## Computed surface energy and band gap for a set of films that contain nitrogen

For 11 films that contain nitrogen, the surface energy and band gap were calculated with PBE, using VASP. The table collects the results.

| crystal | crystal structure | film | surface energy (J/m²) | band gap (eV) |
|---|---|---|---|---|
| Ta2Nb3N5(100) | C2 | 20.7 Å | 3.0 | 0.00 |
| Hf2Ti2CN3(11-20) | R-3m | 6.3 Å | 2.8 | 0.00 |
| ScN(110) | rock salt | 11.2 Å | 2.7 | 0.00 |
| TaNbN(100) | P4/nmm | 4.7 Å | 2.4 | 0.00 |
| Ti3MoN2(100) | Imm2 | 6.3 Å | 1.8 | 0.00 |
| Al2Ga2PN3(110) | Fmm2 | 11.9 Å | 1.7 | 0.92 |
| TaAlN2O(010) | Cc | 9.2 Å | 1.5 | 1.31 |
| TiHgN2(11-20) | P3m1 | 3.4 Å | 0.9 | 1.59 |
| NaGeN(11-20) | P6_3mc | 6.2 Å | 0.7 | 0.89 |
| In2PN(11-20) | P3m1 | 5.8 Å | 0.5 | 0.55 |
| AlGa2As2N(100) | I-4m2 | 3.8 Å | 0.4 | 0.41 |

As a rule, though not without exceptions, a larger band gap goes with a lower surface energy in this table. TaAlN2O(010) and AlGa2As2N(100) go against the tendency. With 1.31 eV against 0.41 eV, the band gap of TaAlN2O(010) is larger, while its surface energy, 1.5 J/m², is higher than that of AlGa2As2N(100), 0.4 J/m². Another exception: Al2Ga2PN3(110) has a larger band gap than In2PN(11-20) (0.92 eV against 0.55 eV), yet its surface energy is higher, 1.7 J/m² compared with 0.5 J/m².